Calculation of effective hole mass and minimum direct gap for crystals that contain phosphorus

Calculations were carried out with VASP 6.6.1 at the rSCAN level for 11 crystals that contain phosphorus. The effective hole mass and minimum direct gap obtained are listed below. Prior to these calculations, the structures were relaxed with r2SCAN.

| crystal | hole mass (mₑ) | minimum direct gap (eV) |
|---|---|---|
| AlPO4 (Pnma) | 1.8 | 6.6 |
| Li6AsPO8 (P23) | 2.0 | 5.3 |
| GaPO4 (Pnma) | 1.9 | 4.7 |
| Al5GaAs2P4 (Cm) | 0.4 | 1.9 |
| Al2In3As3P2 (R3m) | 0.2 | 1.0 |
| Al5GaSb2P4 (Cm) | 0.3 | 1.0 |
| Ga2InAs2P (Imm2) | 0.1 | 0.9 |
| B3SbAsP (Imm2) | 0.2 | 0.7 |
| In3AsP2 (I-4m2) | 0.1 | 0.7 |
| In2AsP (I-42d) | 0.1 | 0.5 |
| SrCaPCl (P4/mmm) | 0.2 | 0.4 |

The mean effective hole mass is 1.9 mₑ for the 3 crystals that contain oxygen and 0.2 mₑ for those that do not. A tendency is observed for the minimum direct gap to be larger where the effective hole mass is larger. A departure from this tendency is seen for SrCaPCl and Ga2InAs2P. Although the effective hole mass of SrCaPCl (0.2 mₑ) is larger than that of Ga2InAs2P (0.1 mₑ), its minimum direct gap is smaller, at 0.4 eV against 0.9 eV.